The table below lists the Young's modulus, longitudinal speed of sound and bulk modulus of 16 crystals that contain magnesium, all calculated with SevenNet-0 in SevenNet 0.13.0.

```
crystal	Young's modulus (GPa)	longitudinal speed of sound (km/s)	bulk modulus (GPa)
K2MgH4 (I4/mmm)	46.35	5.85	29
MgGa2Se4 (I-4)	44.53	3.61	33
Mg4Se3S (P-43m)	47.71	4.96	48
MgGeAsP (I2_12_12_1)	50.47	4.81	56
MgMnSe2 (Fd-3m)	71.79	4.57	63
CaLi2MgP2O8 (P-3)	101.31	6.82	86
CaMg2ZnCd2O6 (Cm)	74.61	5.44	96
MgZnCd2O4 (P3m1)	68.86	5.01	102
MgGeO3 (C2/m)	160.91	6.82	114
MgCu3O4 (P3m1)	51.10	5.33	116
Mg2Zn3CdO6 (P31m)	102.94	5.94	119
MgBe8CdCu2 (P-4m2)	112.53	6.24	120
MgZn6CdO8 (Pm)	98.62	5.72	125
Mg4SiSnO8 (C2/m)	178.50	7.64	143
Mg4SiSnO8 (F-43m)	183.65	7.61	144
MgB2 (P6/mmm)	185.39	9.53	144
```

Of all the crystals listed, MgB2 has the highest Young's modulus (185.39 GPa) and MgGa2Se4 the lowest Young's modulus (44.53 GPa). In most rows, bulk modulus and Young's modulus move together: a higher bulk modulus usually comes with a higher Young's modulus. One pair that goes against it is MgCu3O4 and CaLi2MgP2O8. Although MgCu3O4 has the higher bulk modulus, 116 GPa compared with 86 GPa, its Young's modulus of 51.10 GPa is lower than the 101.31 GPa of CaLi2MgP2O8. MgGeO3 and MgCu3O4 have nearly the same bulk modulus, 114 GPa and 116 GPa, yet their Young's moduli differ clearly: 160.91 GPa against 51.10 GPa.